Minimum optical phonon frequency, elastic constant C33, elastic constant C44 and shear modulus of crystals of space group P3m1

The table below lists the minimum optical phonon frequency, elastic constant C33, elastic constant C44 and shear modulus of 15 crystals of space group P3m1, calculated with r2SCAN+rVV10 in the unnamed code.

```
crystal      min. optical phonon at Γ (cm⁻¹)  C33 (GPa)  C44 (GPa)  shear modulus (GPa)
GaAlN2                                 190.2        407      105.9                121.9
Al3NiPt                                155.3        323       94.7                 89.5
YAlInN3                                110.5        410      100.3                 98.3
YScInN3                                108.9        363       97.6                113.2
Al3As2P                                 71.6        163       41.1                 46.7
Zn2TeSe                                 45.5        116       21.6                 26.3
Cd2AsI                                  28.0         39        3.2                  8.5
TiSnSeS3                                27.2         33        9.9                 24.1
Al4Se3S                                 21.5         34        8.4                 19.3
Al4TeSe2S                               20.9         32        8.2                 18.3
GaIn3Se3S                               18.7         33        9.6                 16.5
In4TeSe2S                               18.4         32        9.7                 15.1
Bi5AsTe3Se3                             16.0         38       25.0                 21.9
CdPbI4                                  15.6         22        5.9                  7.7
HfZnGe2O5                               13.1         30        3.6                 18.0
```

The minimum optical phonon frequency ranges from 13.1 cm⁻¹ for HfZnGe2O5 to 190.2 cm⁻¹ for GaAlN2. The minimum optical phonon frequency and the elastic constant C33 broadly move together. A crystal with a higher minimum optical phonon frequency will usually have a higher elastic constant C33, though not always. The trend does not hold everywhere. Compare Al4TeSe2S and Bi5AsTe3Se3, with a minimum optical phonon frequency of 20.9 cm⁻¹ and 16.0 cm⁻¹ respectively. Although Al4TeSe2S has the higher minimum optical phonon frequency, its elastic constant C33 of 32 GPa is lower than the 38 GPa found for Bi5AsTe3Se3.